## Films that contain gallium: computed band gap, electron affinity, mean nearest-neighbour distance and surface energy

The table summarizes the band gap, electron affinity, mean nearest-neighbour distance and surface energy computed for 11 films that contain gallium, using the PBE method as implemented in GPAW.

\begin{tabular}{lrrrrrr}
\hline
crystal & crystal structure & film & band gap (eV) & electron affinity (eV) & mean nearest-neighbour distance (Å) & surface energy (J/m²) \\
\hline
AlGaInAs3(100) & Imm2 & 4.2 Å & 1.43 & 3.754 & 2.4680 & 0.454 \\
GaAlP2(11-20) & P3m1 & 3.8 Å & 2.12 & 3.776 & 2.3187 & 0.615 \\
GaAgSe2(110) & I-42d & 4.3 Å & 2.17 & 3.838 & 2.4261 & 0.218 \\
Ga5Sb4As(100) & Imm2 & 4.3 Å & 1.03 & 3.895 & 2.5684 & 0.369 \\
GaCuAsCl(010) & Cc & 11.8 Å & 0.85 & 3.911 & 2.3239 & 0.179 \\
GaSb(110) & zinc blende & 11.0 Å & 0.46 & 4.063 & 2.6750 & 0.457 \\
AlGa2As3(100) & I-4m2 & 10.2 Å & 0.84 & 4.219 & 2.4760 & 0.627 \\
GaCuSe2(110) & I-42d & 10.0 Å & 0.91 & 4.256 & 2.4050 & 0.323 \\
Al2GaAs3(100) & Imm2 & 6.1 Å & 0.35 & 4.901 & 2.4728 & 0.708 \\
AlGa2AsP2(11-20) & P3m1 & 5.9 Å & 0.50 & 4.912 & 2.3931 & 0.767 \\
Al2GaAsP2(010) & Imm2 & 5.9 Å & 0.34 & 4.937 & 2.3847 & 0.945 \\
\hline
\end{tabular}

In most cases, the electron affinity is smaller where the band gap is larger. An exception is provided by GaAgSe2(110) and AlGaInAs3(100): GaAgSe2(110) has the larger band gap (2.17 eV against 1.43 eV), yet its electron affinity is larger (3.838 eV against 3.754 eV). The 7 crystals that contain arsenic show a mean band gap of 0.76 eV, compared with 1.42 eV for the remaining ones. The band gaps range from 0.34 eV for Al2GaAsP2(010) to 2.17 eV for GaAgSe2(110).